# Results for cadmium-doped crystals: change in volume per atom, density of states near the Fermi level, substitution energy and distance to the site's neighbours

Listed below are 14 cadmium-doped crystals together with their change in volume per atom, density of states near the Fermi level, substitution energy and distance to the site's neighbours. These values were obtained from r2SCAN calculations in the unnamed code.

```
crystal      crystal structure                                                                defect  change in volume (%)  DOS within 0.4 eV of the Fermi level (states/eV per atom)  substitution energy (eV)  mean distance to neighbours (Å)
Cu4O3                 I4_1/amd                                            Cd-doped, cell of 28 atoms                  3.53                                                      0.138                      -0.4                             2.20
Al4CuPt                   R-3m                                            Cd-doped, cell of 24 atoms                  1.75                                                      0.335                       1.3                             2.63
Ba2MgInGe2                Pmm2                                            Cd-doped, cell of 24 atoms                 -0.20                                                      0.412                      -0.1                             2.66
Ga4In2Sb3P3               Pmm2                                            Cd-doped, cell of 24 atoms                 -1.08                                                      0.095                       0.3                             2.71
AlPd                     P2_13                                            Cd-doped, cell of 32 atoms                  1.44                                                      0.292                       1.6                             2.72
PtSi                      Pnma                                            Cd-doped, cell of 32 atoms                  1.38                                                      0.221                       0.2                             2.76
Pt2Bi3Sb                   R-3                                            Cd-doped, cell of 24 atoms                  0.36                                                      0.384                       1.1                             2.88
TiAg                    P4/nmm                                            Cd-doped, cell of 32 atoms                  0.49                                                      0.548                      -0.1                             2.94
ZrAg5                   P4/mmm                                            Cd-doped, cell of 24 atoms                  0.64                                                      0.486                      -0.2                             2.99
MgAl2Cu                   Cmcm                                            Cd-doped, cell of 48 atoms                  0.25                                                      0.249                       0.7                             2.99
Mg3Sc2Ru                P4/mmm                                            Cd-doped, cell of 54 atoms                 -0.38                                                      0.416                      -0.3                             3.12
LiMg7                    P-6m2  Cd-doped, +0.5% biaxial strain in the (0001) plane, cell of 24 atoms                 -0.44                                                      0.339                      -0.2                             3.14
Th3In5                    Cmcm                                            Cd-doped, cell of 32 atoms                 -0.13                                                      0.501                       0.4                             3.26
NaAu2              cubic Laves                                            Cd-doped, cell of 24 atoms                 -0.52                                                      0.243                       0.7                             3.28
```

From these data, no systematic connection between substitution energy and density of states near the Fermi level can be identified. The substitution energy ranges from -0.4 eV for Cd-doped Cu4O3 to 1.6 eV for Cd-doped AlPd.

The defects are neutral, and their energies refer to atoms exchanged with the pure elements.